## Calculated longitudinal speed of sound and electron–phonon coupling constant for crystals of three elements

For 14 crystals of three elements, the longitudinal speed of sound and electron–phonon coupling constant were calculated with PBEsol in the unnamed plane-wave code and are given in the table.

| crystal | longitudinal speed of sound (km/s) | electron–phonon coupling λ |
|---|---|---|
| TaRuGe (P4/nmm) | 4.9 | 0.56 |
| Ta3MoN4 (P-6m2) | 6.9 | 0.54 |
| InCuPd2 (I4/mmm) | 4.6 | 0.14 |
| TiTa2N (P4/nmm) | 5.0 | 0.51 |
| Ti3NbN4 (Pm-3m) | 9.6 | 1.00 |
| Ti2VC3 (P-3m1) | 10.3 | 0.47 |
| TaPt6Mo (P-6m2) | 4.8 | 0.31 |
| VMoN2 (P312) | 9.2 | 0.83 |
| TiNb2C3 (P-3m1) | 9.1 | 0.61 |
| VMo3N4 (P-3m1) | 8.9 | 0.71 |
| InAuPd2 (P-3m1) | 3.8 | 0.26 |
| TaMoN2 (P-6) | 6.5 | 0.74 |
| TaNb2C3 (P-3m1) | 7.9 | 0.77 |
| NbCu6Mo (P4/mmm) | 5.4 | 0.37 |

A tendency is seen for the longitudinal speed of sound to be higher in crystals whose electron–phonon coupling constant is larger. This does not hold for TaMoN2 and Ti2VC3. The electron–phonon coupling constant of TaMoN2 is larger, 0.74 against 0.47, while its longitudinal speed of sound is lower, 6.5 km/s against 10.3 km/s.